### Summary of maximum atomic spin moment and degree of spin polarisation near the Fermi level for crystals of space group Fm-3m

The table below gives the calculated maximum atomic spin moment and degree of spin polarisation near the Fermi level of 8 crystals of space group Fm-3m, obtained with LDA in VASP. Before the calculations, the structures were relaxed using PBEsol. The mean atomic mass is not a calculated result but follows from the formula.

```
crystal     mean atomic mass (u)  max. spin moment of an atom (μB)  degree of spin polarisation (%)
Co7Pt                       76.0                              1.74                               64
Ba2FePbO6                   63.4                              2.55                               64
Mn3Si                       48.2                              1.80                               52
GaFe3                       59.3                              2.31                               29
Fe3Si                       48.9                              2.36                               29
Cd2MoSiO6                   44.5                              0.81                               20
Sr2NiMoSe6                  80.4                              0.57                               11
BaSrRu2O6                   52.3                              0.67                                8
```

In most cases a crystal with a larger maximum atomic spin moment also has a higher degree of spin polarisation near the Fermi level. Compare Fe3Si and Co7Pt: 2.36 μB against 1.74 μB for the maximum atomic spin moment, but 29 % against 64 % for the degree of spin polarisation near the Fermi level, so the degree of spin polarisation near the Fermi level of Fe3Si is lower despite its larger maximum atomic spin moment.